Computed mean nearest-neighbour distance, density and formation energy for crystals of space group P6/mmm

Calculated mean nearest-neighbour distance, density and formation energy (method vdW-DF-cx, code SIESTA 5.4.2) are tabulated for 11 crystals of space group P6/mmm. Mean atomic masses are taken from the chemical formula, not calculated.

| crystal | mean atomic mass (u) | mean nearest-neighbour distance (Å) | density (g/cm³) | formation energy (eV/atom) |
|---|---|---|---|---|
| LuPt5 | 191.73 | 2.715 | 18.0 | −0.56 |
| AgRu3Si2 | 77.88 | 2.539 | 8.3 | 0.21 |
| CaZn3Cu2 | 60.55 | 2.619 | 6.3 | −0.23 |
| CaZn5 | 61.16 | 2.647 | 6.1 | −0.26 |
| HfBe5 | 37.26 | 2.235 | 6.1 | −0.24 |
| ZrBe5 | 22.71 | 2.254 | 3.6 | −0.26 |
| ZnBe5 | 18.41 | 2.191 | 3.3 | 0.13 |
| ScBe5 | 15.00 | 2.264 | 2.4 | −0.24 |
| CaAl2 | 31.35 | 2.854 | 2.3 | −0.32 |
| NaC12 | 12.86 | 1.542 | 2.2 | 0.10 |
| LiC12 | 11.62 | 1.519 | 2.2 | 0.08 |

Where the mean atomic mass is higher, the density is usually higher too. CaAl2 has a higher mean atomic mass than ZnBe5, 31.35 u against 18.41 u, but a lower density, 2.3 g/cm³ against 3.3 g/cm³. This runs against the trend. For CaAl2, the heavier atoms are more than offset by the larger volume per atom (22.194 Å³ against 9.294 Å³ for ZnBe5). As a result CaAl2 has the lower density.